A table of mean nearest-neighbour distance and work function for films that contain germanium

We look at 17 films that contain germanium in this table. The columns hold the mean nearest-neighbour distance and work function. Every value was calculated with the unnamed plane-wave code using PBEsol.

| crystal | crystal structure | film | mean nearest-neighbour distance (Å) | work function (eV) |
|---|---|---|---|---|
| ReGe2(100) | C2/m | 16.0 Å | 2.52 | 4.71 |
| Hf2Ge2BiSb(100) | – | 8 Å, Bi at the surface | 2.77 | 4.06 |
| BaAgAuGe2(100) | – | 9 Å, Au at the surface | 2.74 | 3.86 |
| TaGeAs(0001) | – | 9 Å, As at the surface | 2.63 | 4.48 |
| TiSiGe(110) | F222 | 6.3 Å | 2.45 | 4.66 |
| BaMgAlGe2(100) | – | 9 Å, Al at the surface | 2.76 | 3.32 |
| Th3Zr2Ge10(001) | – | 10 Å, Zr at the surface | 2.70 | 4.18 |
| TaGe2(0001) | P6_222 | 4.5 Å | 2.63 | 4.43 |
| Ni4SiGe3(001) | – | 12 Å, Si at the surface | 2.30 | 4.39 |
| CoNiSiGe(010) | Pmn2_1 | 15.8 Å | 2.29 | 4.74 |
| GeN2(110) | Pa-3 | 8.3 Å | 1.58 | 5.04 |
| Ti2SiGe(010) | P2_1/m | 9.1 Å | 2.48 | 4.00 |
| VCo6Ge6(10-11) | P6/mmm | 3.7 Å | 2.30 | 4.64 |
| Si3GeSn2C4(11-20) | R3m | 5.1 Å | 1.97 | 4.77 |
| NbGe2(11-20) | P6_222 | 5.8 Å | 2.62 | 4.22 |
| BaCdAgGe2(100) | – | 9 Å, Cd at the surface | 2.74 | 3.63 |
| Pt2SiGe(100) | – | 7 Å, Ge at the surface | 2.40 | 4.87 |

For GeN2(110) the work function is 5.04 eV. No crystal in the table goes above that. For BaMgAlGe2(100) it is 3.32 eV, and none goes below. The mean nearest-neighbour distance and the work function tend to move in opposite directions in this table. A crystal with a larger mean nearest-neighbour distance will most often have a smaller work function. A few may break the pattern.

The trend does not hold for every pair. Compare ReGe2(100) with Ni4SiGe3(001). The mean nearest-neighbour distance of ReGe2(100) is 2.52 Å, that of Ni4SiGe3(001) is 2.30 Å. But the work function of ReGe2(100) is larger, at 4.71 eV against 4.39 eV. Another exception is TaGeAs(0001) compared with Ti2SiGe(010). The mean nearest-neighbour distance of TaGeAs(0001) is larger (2.63 Å vs. 2.48 Å). Its work function, however, is larger (4.48 eV vs. 4.00 eV).